Results for crystals that contain aluminium: volume per atom and density

The table below lists the volume per atom and density of 11 crystals that contain aluminium, which we calculate with BLYP in VASP 6.6.1. The column for mean atomic mass comes from the formula alone and not from the calculations.

```json
[
  {"crystal": "AlRu", "structure": "CsCl type", "volume per atom (Å³)": 14.04, "density (g/cm³)": 7.57, "mean atomic mass (u)": 64.03},
  {"crystal": "Al2Au", "structure": "antifluorite", "volume per atom (Å³)": 19.37, "density (g/cm³)": 7.17, "mean atomic mass (u)": 83.64},
  {"crystal": "AlNi3", "structure": "Cu3Au type", "volume per atom (Å³)": 11.83, "density (g/cm³)": 7.13, "mean atomic mass (u)": 50.77},
  {"crystal": "AlSn", "structure": "WC type", "volume per atom (Å³)": 27.46, "density (g/cm³)": 4.41, "mean atomic mass (u)": 72.85},
  {"crystal": "Ti3AlC", "structure": "Pm-3m", "volume per atom (Å³)": 15.05, "density (g/cm³)": 4.03, "mean atomic mass (u)": 36.52},
  {"crystal": "AlN", "structure": "rock salt", "volume per atom (Å³)": 8.58, "density (g/cm³)": 3.97, "mean atomic mass (u)": 20.49},
  {"crystal": "Al2O3", "structure": "R-3c", "volume per atom (Å³)": 8.92, "density (g/cm³)": 3.80, "mean atomic mass (u)": 20.39},
  {"crystal": "Al2Cu", "structure": "P4/mmm", "volume per atom (Å³)": 17.18, "density (g/cm³)": 3.79, "mean atomic mass (u)": 39.17},
  {"crystal": "AlN", "structure": "zinc blende", "volume per atom (Å³)": 10.85, "density (g/cm³)": 3.14, "mean atomic mass (u)": 20.49},
  {"crystal": "AlP", "structure": "CsCl type", "volume per atom (Å³)": 16.46, "density (g/cm³)": 2.92, "mean atomic mass (u)": 28.98},
  {"crystal": "AlP", "structure": "zinc blende", "volume per atom (Å³)": 21.53, "density (g/cm³)": 2.23, "mean atomic mass (u)": 28.98}
]
```

Crystals with a higher density tend to have a higher mean atomic mass as well, though the relation is not strict. Compared with AlP (zinc blende), Al2O3 has a higher density, 3.80 g/cm³ against 2.23 g/cm³, but a mean atomic mass that is lower, 20.39 u against 28.98 u. The lower density of AlP (zinc blende) compared with Al2O3 comes entirely from volume. Each atom of AlP (zinc blende) occupies 21.53 Å³, each atom of Al2O3 only 8.92 Å³, and this outweighs the heavier atoms of AlP (zinc blende). Another exception appears with AlN (rock salt) and Al2Cu. The density of AlN (rock salt) is higher, 3.97 g/cm³ compared with 3.79 g/cm³ for Al2Cu, but its mean atomic mass (20.49 u) is lower than that of Al2Cu (39.17 u). Heavier atoms alone would make Al2Cu denser than AlN (rock salt). The larger room they take up, 17.18 Å³ per atom compared with 8.58 Å³, reverses this and makes Al2Cu the less dense of the two. Al2Au and AlNi3 have nearly the same density, 7.17 g/cm³ and 7.13 g/cm³, but their mean atomic mass differs clearly: 83.64 u against 50.77 u.